Point defects in crystals that contain scandium and their outward shift of the neighbours, maximum shift of a host atom and gap between filled and empty levels

We calculated the outward shift of the neighbours, maximum shift of a host atom and gap between filled and empty levels of 12 point defects in crystals that contain scandium with r2SCAN+D3(BJ)-ATM, using the unnamed plane-wave code, and collected the results in the table.

```
crystal     crystal structure                                                                                       defect  mean outward shift of neighbours (Å)  max. shift of a host atom (Å)  gap between filled and empty levels (eV)
ScZrAgSe4                Imma                                                                 Sc vacancy, cell of 27 atoms                                   0.0                          0.158                                      0.00
ScGaCu2O4               P-3m1                                                          Ga-on-Sc antisite, cell of 32 atoms                                  −0.1                          0.081                                      1.37
Sc2AlInO6                  R3                                                                 In vacancy, cell of 39 atoms                                   0.1                          0.322                                      0.80
ScInSiGeO7                 P1                                                    O vacancy (site 6 of 7), cell of 32 atoms                                  −0.1                          0.595                                      2.72
ScRh                CsCl type                                                                 Rh vacancy, cell of 31 atoms                                   0.0                          0.042                                      0.00
ScInCdO4                  R3m                                                                 Cd vacancy, cell of 48 atoms                                   0.0                          0.111                                      0.16
Sc5InN6                  P2/m                                            In-on-Sc antisite (site 2 of 3), cell of 24 atoms                                   0.0                          0.060                                      1.38
Sc4SeS5                     –                                             S vacancy (site 1 of 5), sheet, cell of 29 atoms                                   0.1                          0.209                                      0.20
La2LuScO6                  Pm                                                    O vacancy (site 1 of 6), cell of 29 atoms                                   0.0                          0.081                                      1.17
ScAlN2                   C2/m                                          N vacancy (next to 2 Al and 4 Sc), cell of 23 atoms                                   0.0                          0.117                                      0.00
ScAl3O6                    R3                                            Sc-on-Al antisite (site 1 of 3), cell of 40 atoms                                   0.1                          0.149                                      5.50
ScZnAlO4                  R3m  O vacancy (next to 1 Al and 3 Sc), −3% biaxial strain in the (0001) plane, cell of 27 atoms                                   0.0                          0.050                                      1.08
```

The outward shift of the neighbours does not follow the gap between filled and empty levels in any clear way here. The 7 crystals that contain oxygen have a mean gap between filled and empty levels of 1.83 eV, the others one of 0.32 eV. The Ga-on-Sc antisite in ScGaCu2O4 and the In-on-Sc antisite in Sc5InN6 have nearly the same gap between filled and empty levels (1.37 eV and 1.38 eV), but their outward shift of the neighbours differs clearly: −0.1 Å against 0.0 Å.